Computed density, lattice parameter a, elastic constant C13 and shear modulus of selected crystals of space group I4mm that contain silicon

The 8 crystals of space group I4mm that contain silicon in the following table were each treated with SevenNet-l3i5 in SevenNet, and the table shows the calculated density, lattice parameter a, elastic constant C13 and shear modulus.

| crystal | density (g/cm³) | a (Å) | C13 (GPa) | shear modulus (GPa) |
|---|---|---|---|---|
| YCu2SiGe | 6.41 | 4.01 | 85 | 47 |
| WSiGe | 10.86 | 3.29 | 94 | 94 |
| CeNi2SiGe | 7.40 | 4.09 | 104 | 46 |
| MoSiGe | 7.45 | 3.30 | 105 | 85 |
| VCoNiSi6 | 4.50 | 3.66 | 155 | 37 |
| CoNiMoSi6 | 5.03 | 3.65 | 162 | 41 |
| CoNiIrSi6 | 6.38 | 3.77 | 163 | 34 |
| CoNiRuSi6 | 5.21 | 3.74 | 168 | 32 |

As the elastic constant C13 becomes higher, the shear modulus mostly becomes lower, with some exceptions. WSiGe and YCu2SiGe go against this tendency. The elastic constant C13 is higher for WSiGe (94 GPa) than for YCu2SiGe (85 GPa), whereas the shear modulus of WSiGe, 94 GPa, is higher than that of YCu2SiGe, 47 GPa. CoNiRuSi6 has the highest elastic constant C13 in the table, at 168 GPa, whereas the lowest elastic constant C13 belongs to YCu2SiGe, at 85 GPa. Calculations of this kind do not tell us whether all of these crystals can actually be made, and some of them exist only on paper.